What follows are 8 films that contain scandium with their work function, band gap, surface energy and density of states near the Fermi level. Every value comes from our own r2SCAN calculations in VASP.

```
crystal	crystal structure	film	work function (eV)	band gap (eV)	surface energy (J/m²)	DOS within 0.2 eV of the Fermi level (states/eV per atom)
Sc2Al(10-10)	P6_3/mmc	12.6 Å	3.69	0.000	1.51	0.841
Sc2Pt3Si2(010)	Pbam	8.7 Å	3.75	0.000	1.94	0.455
ScZn(110)	CsCl type	7.0 Å	4.01	0.000	1.44	0.945
ScC(001)	rock salt	4.6 Å	4.64	0.000	1.46	1.176
MgSc(110)	CsCl type	10.1 Å	3.82	0.000	1.17	1.387
Sc2AlSi2(100)	P4/mbm	13.1 Å	3.57	0.000	1.53	0.439
Sc3AuRu2(101)	P4/mmm	12.3 Å	3.33	0.000	2.11	0.500
Sc3S2(11-20)	R-3m	5.3 Å	2.99	0.000	1.22	0.973
```

Of all the entries, Sc3AuRu2(101) has the highest surface energy, at 2.11 J/m², and MgSc(110) has the lowest, at 1.17 J/m². If you sort by density of states near the Fermi level, you will see the surface energy fall as the density of states near the Fermi level rises for most of the crystals, though not for every one. For Sc3AuRu2(101) and Sc2AlSi2(100) the rule breaks down. The density of states near the Fermi level is 0.500 states/eV per atom for Sc3AuRu2(101) and 0.439 states/eV per atom for Sc2AlSi2(100), while the surface energy is 2.11 J/m² for Sc3AuRu2(101) and 1.53 J/m² for Sc2AlSi2(100), so the surface energy of Sc3AuRu2(101) is higher.